# Band gap, ionisation energy and electron affinity of sheets that contain sulfur

For 9 sheets that contain sulfur I have computed the band gap, ionisation energy and electron affinity with LDA, using SIESTA 5.4.2. The results are collected in the table below. I did not relax the structures with the method used for the properties but beforehand, with r2SCAN.

| crystal | band gap (eV) | ionisation energy (eV) | electron affinity (eV) |
|---|---|---|---|
| Ga6Se5S | 1.91 | 5.90 | 4.00 |
| Ga2SeS | 2.16 | 6.10 | 3.94 |
| Zr2PtSe2S4 | 1.06 | 6.22 | 5.16 |
| Ga2TeS | 1.42 | 5.69 | 4.27 |
| In6Se5S | 1.44 | 6.03 | 4.59 |
| Al6Se5S | 1.87 | 5.80 | 3.93 |
| ZrPt2Se2S4 | 1.12 | 6.06 | 4.94 |
| Pt3Se2S4 | 1.60 | 6.26 | 4.66 |
| Zr3Se2S4 | 0.88 | 6.29 | 5.41 |

By and large, electron affinity and band gap run against each other in this table. I note an exception in Pt3Se2S4 and Ga2TeS. Although Pt3Se2S4 has a larger electron affinity (4.66 eV) than Ga2TeS (4.27 eV), its band gap of 1.60 eV is larger than the 1.42 eV found for Ga2TeS.